This table gives calculated values of the mean nearest-neighbour distance and maximum zone-centre phonon frequency without LO shift for 10 crystals of space group P-43m. All values come from SevenNet-0 calculations run in SevenNet.

```
crystal       mean nearest-neighbour distance (Å)  max. phonon at Γ, no LO shift (cm⁻¹)
CdNiAu3Se4                                  2.565                                   134
GaIn3Sb4                                    2.783                                   163
BaNa3LuSe4                                  2.876                                   204
Ti4Co3Ni5Sn4                                2.641                                   212
Zn4Cu4AsP3                                  2.468                                   272
Al4Sb3As                                    2.584                                   315
GePb4C3                                     2.417                                   385
Cu4SO                                       1.877                                   547
Be4Se3O                                     1.943                                   598
BeCu3O4                                     1.771                                   631
```

Of all crystals in the table, BaNa3LuSe4 has the largest mean nearest-neighbour distance (2.876 Å), and BeCu3O4 has the smallest mean nearest-neighbour distance (1.771 Å). The maximum zone-centre phonon frequency without LO shift and the mean nearest-neighbour distance tend to move in opposite directions in this table, although not every pair of crystals follows the pattern. Not every pair fits. Take BaNa3LuSe4 (maximum zone-centre phonon frequency without LO shift 204 cm⁻¹, mean nearest-neighbour distance 2.876 Å) and CdNiAu3Se4 (maximum zone-centre phonon frequency without LO shift 134 cm⁻¹, mean nearest-neighbour distance 2.565 Å): BaNa3LuSe4 has the higher maximum zone-centre phonon frequency without LO shift, yet its mean nearest-neighbour distance is larger.